Overview of crystals that contain tungsten with calculated densities of states near the Fermi level

This table gives calculated values, not measured ones: the densities of states near the Fermi level of 7 crystals that contain tungsten, obtained with LDA (VWN) in FLEUR MaX-R8.1. A relaxation with PBE+D3(BJ) precedes these calculations and supplies the crystal structures. Unlike the other columns, the mean atomic mass requires no calculation beyond the formula.

| crystal | structure | DOS within 0.2 eV of the Fermi level (states/eV per atom) | mean atomic mass (u) |
|---|---|---|---|
| ReWS4 | P-6m2 | 0.56 | 83.0 |
| PtWS4 | P-6m2 | 0.53 | 84.5 |
| ReWTe2Se2 | P-6m2 | 0.47 | 130.5 |
| NbWS4 | Cm | 0.46 | 67.5 |
| ReWS4 | Pm | 0.44 | 83.0 |
| VWSe3S | P3m1 | 0.41 | 84.0 |
| ReWSe2S2 | P-6m2 | 0.37 | 98.7 |

We find no clear link between the mean atomic mass and the density of states near the Fermi level in this set. Among the 3 crystals that contain selenium, the mean density of states near the Fermi level is 0.42 states/eV per atom, against 0.50 states/eV per atom for all other entries. The highest density of states near the Fermi level belongs to ReWS4 (P-6m2) (0.56 states/eV per atom), the lowest to ReWSe2S2 (0.37 states/eV per atom). ReWS4 (P-6m2) and VWSe3S have nearly the same mean atomic mass (83.0 u and 84.0 u) but clearly different values of the density of states near the Fermi level (0.56 states/eV per atom and 0.41 states/eV per atom).